## Calculated values of band gap, density and mean nearest-neighbour distance for crystals that contain lanthanum

We calculate the band gap, density and mean nearest-neighbour distance of 7 crystals that contain lanthanum with SCAN in GPAW, and the table below gives the results. The mean atomic mass does not come from the calculations: it follows from the formula.

| crystal | structure | band gap (eV) | density (g/cm³) | mean nearest-neighbour distance (Å) | mean atomic mass (u) |
|---|---|---|---|---|---|
| LaMg | CsCl type | 0.000 | 4.333 | 3.44 | 81.61 |
| LaAlO3 | cubic perovskite | 3.999 | 6.519 | 2.05 | 42.78 |
| LaMg3 | Fm-3m | 0.000 | 3.342 | 3.25 | 52.96 |
| La2O3 | P-3m1 | 4.228 | 6.594 | 2.44 | 65.16 |
| LaCl3 | Fm-3m | 3.033 | 4.541 | 3.08 | 61.31 |
| LaS | rock salt | 0.000 | 5.570 | 2.94 | 85.48 |
| LaScO3 | P3m1 | 3.974 | 5.553 | 2.19 | 46.37 |

We see band gap and density move together in most rows: a crystal with a larger band gap usually has a higher density. LaCl3 and LaS go against this tendency: LaCl3 has the larger band gap (3.033 eV against 0.000 eV), yet its density is lower, 4.541 g/cm³ against 5.570 g/cm³. For the remaining crystals the mean band gap is 0.758 eV, while for the 3 that contain oxygen it is 4.067 eV.